# Comparing crystals that contain cadmium by density of states near the Fermi level and formation energy

Below are 17 crystals that contain cadmium with their density of states near the Fermi level and formation energy, as calculated in GPAW 26.7.0 with PBE+D3(BJ). The mean atomic mass is simply derived from the formula, so it does not depend on the calculations.

| crystal | structure | mean atomic mass (u) | DOS within 0.2 eV of the Fermi level (states/eV per atom) | formation energy (eV/atom) |
|---|---|---|---|---|
| Zn3CdO4 | P4mm | 46.6 | 0.07 | −0.91 |
| In2CdGeO6 | P-6m2 | 51.1 | 0.09 | −1.34 |
| In2CdSnO6 | P-6m2 | 55.7 | 0.10 | −1.34 |
| CdAg2GeO4 | P-3m1 | 58.1 | 0.34 | −0.63 |
| CdSnO2 | Amm2 | 65.8 | 0.06 | −1.13 |
| CdHgPF | P-6m2 | 90.7 | 0.14 | −0.64 |
| CdSnAs2 | R3m | 95.2 | 0.18 | −0.02 |
| CdHgAsF | P-6m2 | 101.7 | 0.16 | −0.62 |
| CdTe3N | C2/m | 101.8 | 0.49 | 0.36 |
| CdHgSbF | P-6m2 | 113.4 | 0.19 | −0.55 |
| Cd2SbPTe6 | Cm | 114.3 | 0.38 | −0.01 |
| CdTe | NiAs type | 120.0 | 0.21 | −0.24 |
| CdSnTe2 | P-6m2 | 121.6 | 0.27 | −0.06 |
| Cd2BiPTe6 | P31m | 123.0 | 0.47 | −0.04 |
| CdPtSb3 | I4mm | 134.6 | 0.50 | 0.04 |
| CdHgBiF | P-6m2 | 135.2 | 0.23 | −0.46 |
| CdPbTe2 | P-6m2 | 143.7 | 0.04 | −0.08 |

In terms of density of states near the Fermi level, CdPbTe2 sits at the low end with 0.04 states/eV per atom and CdPtSb3 at the high end with 0.50 states/eV per atom. On the whole, the formation energy and the density of states near the Fermi level go up together: a higher formation energy tends to come with a higher density of states near the Fermi level. CdSnAs2 and CdAg2GeO4 do not follow this. The formation energy of CdSnAs2 is higher (−0.02 eV/atom versus −0.63 eV/atom), but its density of states near the Fermi level of 0.18 states/eV per atom is lower than the 0.34 states/eV per atom of CdAg2GeO4. Averaged over the 3 crystals that contain antimony, the density of states near the Fermi level is 0.36 states/eV per atom. For the rest it is 0.20 states/eV per atom. For CdAg2GeO4 and CdHgPF the formation energy is nearly the same (−0.63 eV/atom vs. −0.64 eV/atom), but the density of states near the Fermi level differs noticeably (0.34 states/eV per atom vs. 0.14 states/eV per atom). Here is a series where one element moves down its group: CdHgPF 0.14 states/eV per atom, CdHgAsF 0.16 states/eV per atom, CdHgSbF 0.19 states/eV per atom, CdHgBiF 0.23 states/eV per atom. The density of states near the Fermi level rises at every step.